This memo covers 11 crystals of two elements. Their volume per atom, density of states near the Fermi level and density were calculated with VASP using PBE, and the results are tabulated below. The mean atomic mass is derived from the formula, not from the calculations.

| crystal | volume per atom (Å³) | mean atomic mass (u) | DOS within 0.2 eV of the Fermi level (states/eV per atom) | density (g/cm³) |
|---|---|---|---|---|
| SrAl2 (cubic Laves) | 23.757 | 47.2 | 0.494 | 3.3 |
| V2Se5 (I4/mmm) | 34.786 | 71.0 | 0.778 | 3.4 |
| LiIn (Fd-3m) | 20.512 | 60.9 | 0.218 | 4.9 |
| CuO2 (Cmcm) | 9.658 | 31.8 | 0.982 | 5.5 |
| La3Al (Cu3Au type) | 30.965 | 110.9 | 1.364 | 5.9 |
| RuMo2 (fluorite) | 17.776 | 97.7 | 1.146 | 9.1 |
| HfIn (CsCl type) | 22.047 | 146.7 | 1.295 | 11.0 |
| AgRh3 (P4/mmm) | 14.908 | 104.2 | 1.089 | 11.6 |
| ScAu2 (cubic Laves) | 19.776 | 146.3 | 1.482 | 12.3 |
| Au3Bi2 (P-3m1) | 25.160 | 201.8 | 0.479 | 13.3 |
| W6Mo (R-3) | 16.113 | 171.3 | 0.457 | 17.7 |

At the top of the range for density of states near the Fermi level is ScAu2, with 1.482 states/eV per atom. At the bottom is LiIn, with 0.218 states/eV per atom. No clear trend links density of states near the Fermi level with mean atomic mass across these crystals.